Crystals that contain zinc: band gaps

We ran r2SCAN+rVV10 calculations in VASP on 16 crystals that contain zinc, and what you see in the table are the resulting band gaps. Before these calculations, the crystal structures had already been relaxed with PBE+D3(BJ). The mean atomic mass isn't something we calculated. It follows directly from the formula.

\begin{tabular}{lrr}
\hline
crystal & band gap (eV) & mean atomic mass (u) \\
\hline
ZnSe2 (Pa-3) & 1.093 & 74.4 \\
Zn2NCl (R3m) & 0.273 & 45.1 \\
MgZnSn2O4 (I4mm) & 1.705 & 48.9 \\
Zn2Cd3Sn3O8 (P4mm) & 0.000 & 59.5 \\
ZnSe (rock salt) & 0.000 & 72.2 \\
ZnSnO3 (R3m) & 0.194 & 46.4 \\
Zn3Bi2S2Cl8 (C2/m) & 2.972 & 64.1 \\
ZnCdAsCl (P3m1) & 0.000 & 72.0 \\
HfZnAl2O6 (P-3m1) & 1.371 & 39.4 \\
ZnSn5O6 (Cm) & 0.856 & 62.9 \\
Mg2ZnCl6 (C2/m) & 5.320 & 36.3 \\
ZnSe (zinc blende) & 1.861 & 72.2 \\
ZnSnN2 (P-6m2) & 0.000 & 53.0 \\
Zn2PBr (R3m) & 0.254 & 60.4 \\
ZnO (P6\_3/mmc) & 1.010 & 40.7 \\
ZnCdAsPS6 (P1) & 2.150 & 47.6 \\
\hline
\end{tabular}

For the band gap, the 4 crystals that contain chlorine give a mean of 2.141 eV, and all the others a mean of 0.874 eV. So here the mean atomic mass doesn't follow the band gap in any obvious way.